For 10 crystals of space group Cm I computed the band gaps using PBE as implemented in VASP. The values are collected below. The crystal structures were relaxed beforehand with PBEsol, not with the method used here. Unlike the other columns, the mean atomic mass needs no calculation, since the formula fixes it.

\begin{tabular}{lrr}
\hline
crystal & band gap (eV) & mean atomic mass (u) \\
\hline
Sc2AlGaO6 & 4.0 & 28.26 \\
ScAl2InO6 & 3.5 & 30.97 \\
Mg2CdGe3O6 & 1.4 & 39.58 \\
NaLi3S6 & 1.0 & 23.62 \\
Si3Ge5 & 0.4 & 55.93 \\
AlGa3In2As6 & 0.2 & 76.28 \\
In4SbAs2P & 0.0 & 95.23 \\
Fe3Ag3Se4 & 0.0 & 80.70 \\
Hf2CoNi2PtSi4 & 0.0 & 84.07 \\
VW2CN2 & 0.0 & 76.44 \\
\hline
\end{tabular}

Averaged over the 3 crystals that contain oxygen, the band gap is 3.0 eV. For the rest it is 0.2 eV. Crystals with a higher mean atomic mass mostly have a smaller band gap, though not without exceptions. Compare ScAl2InO6 with NaLi3S6: the first has the higher mean atomic mass (30.97 u against 23.62 u) and still the larger band gap (3.5 eV against 1.0 eV).